### Calculated maximum atomic spin moment, formation energy and volume per atom of crystals that contain silicon

The maximum atomic spin moment, formation energy and volume per atom shown below were not measured but calculated, with PBE in VASP, for 14 crystals that contain silicon. One column needs no calculation at all: the mean atomic mass comes straight from the formula of each crystal.

| crystal | structure | max. spin moment of an atom (μB) | formation energy (eV/atom) | volume per atom (Å³) | mean atomic mass (u) |
|---|---|---|---|---|---|
| Hf4CrSi | P4/mcc | 0.00 | -0.27 | 18.78 | 132.34 |
| V3Os3Si2Ge | Ima2 | 1.16 | -0.28 | 14.13 | 94.70 |
| Hf2Ni3Si | P6_3/mmc | 0.00 | -0.66 | 13.91 | 93.52 |
| YRu3SiSn | P-6m2 | 0.20 | -0.32 | 18.09 | 89.82 |
| ZrTaCoSi2 | I-4m2 | 1.11 | -0.45 | 16.00 | 77.46 |
| HfV2SiGe | Pbcm | 0.00 | -0.47 | 15.37 | 76.22 |
| Ta2V3Si3C | P6_3/mcm | 0.00 | -0.45 | 13.53 | 67.89 |
| Y3Fe6Si2 | Im-3m | 1.83 | -0.33 | 15.64 | 59.81 |
| ZrV6Si2Ge4 | P6/mmm | 0.00 | -0.47 | 14.86 | 57.20 |
| Zr4Cr4Si7 | I4/mmm | 0.00 | -0.64 | 15.02 | 51.30 |
| Ti2Fe12Ni9Si6 | Fm-3m | 2.04 | -0.20 | 12.08 | 50.44 |
| V4GaNi4Si3 | P-43m | 0.76 | -0.30 | 13.89 | 49.38 |
| Fe4Si4Ge | P2_1/m | 1.48 | -0.25 | 12.68 | 45.37 |
| Mn2CrSi6 | C222 | 1.21 | -0.29 | 11.82 | 36.71 |

There is a clear trend between the formation energy and the maximum atomic spin moment. On the whole, the crystals with a higher formation energy also show a larger maximum atomic spin moment. An exception can be found in Hf4CrSi and ZrTaCoSi2. With -0.27 eV/atom, Hf4CrSi has a higher formation energy than ZrTaCoSi2 with -0.45 eV/atom, yet its maximum atomic spin moment (0.00 μB) is smaller than the maximum atomic spin moment of ZrTaCoSi2 (1.11 μB).